### Volume per atom and formation energy of crystals that contain lanthanum

In this section we compare 12 crystals that contain lanthanum. With AM05 in VASP, we calculate their volume per atom and formation energy, which the table lists. Unlike the other columns, the mean atomic mass is not a calculated result but follows from the formula.

```
crystal              volume per atom (Å³)  mean atomic mass (u)  formation energy (eV/atom)
LaPbP (P-6m2)                        26.2                   126                      -0.530
LaAlGe (I4_1md)                      22.9                    80                      -0.722
LaIrSi3 (I4mm)                       17.7                    83                      -0.931
LaNi2P2 (I4/mmm)                     14.8                    64                      -1.088
LiLaCu2P2 (P-3m1)                    15.6                    56                      -0.840
LaIrGe (I4_1md)                      22.1                   135                      -0.797
LaIn2 (Imma)                         27.3                   123                      -0.550
Li2LaYCu4P4 (P-3m1)                  15.0                    52                      -0.837
La2Be3P4 (P-6m2)                     21.7                    48                      -0.613
LaGaGe (I4_1md)                      22.5                    94                      -0.788
LaGa3Pt (I4mm)                       19.6                   109                      -0.846
LaAg2 (P6/mmm)                       23.5                   118                      -0.259
```

The formation energy ranges from -1.088 eV/atom for LaNi2P2 up to -0.259 eV/atom for LaAg2. Most crystals follow one pattern here: the larger the volume per atom, the higher the formation energy. Compared with Li2LaYCu4P4, LaIrSi3 goes against the trend. It has a larger volume per atom, 17.7 Å³ instead of 15.0 Å³, and still its formation energy of -0.931 eV/atom is lower than the -0.837 eV/atom of Li2LaYCu4P4.